This table gives the effective hole mass and band gap of 6 crystals of space group R3m as calculated with PBE in Quantum ESPRESSO 7.5.

| crystal | hole mass (mₑ) | band gap (eV) |
|---|---|---|
| Ga7As6P | 0.056 | 0.30 |
| Si3Ge7 | 0.070 | 0.39 |
| Al5In2As5P2 | 0.203 | 0.74 |
| Al6GaP7 | 0.346 | 1.55 |
| ZrHfNi2Sn2 | 0.577 | 0.43 |
| AlB3N4 | 0.912 | 2.94 |

Crystals with a larger effective hole mass tend to have a larger band gap as well. Compare ZrHfNi2Sn2 with Al5In2As5P2: although ZrHfNi2Sn2 has the larger effective hole mass, 0.577 mₑ as opposed to 0.203 mₑ, its band gap (0.43 eV) is smaller than that of Al5In2As5P2 (0.74 eV). Averaged over the 3 crystals that contain aluminium, the band gap is 1.74 eV, and over the remaining ones it is 0.37 eV. The largest band gap in this set belongs to AlB3N4 (2.94 eV) and the smallest to Ga7As6P (0.30 eV). With PBE, calculated band gaps tend to come out smaller than the measured values.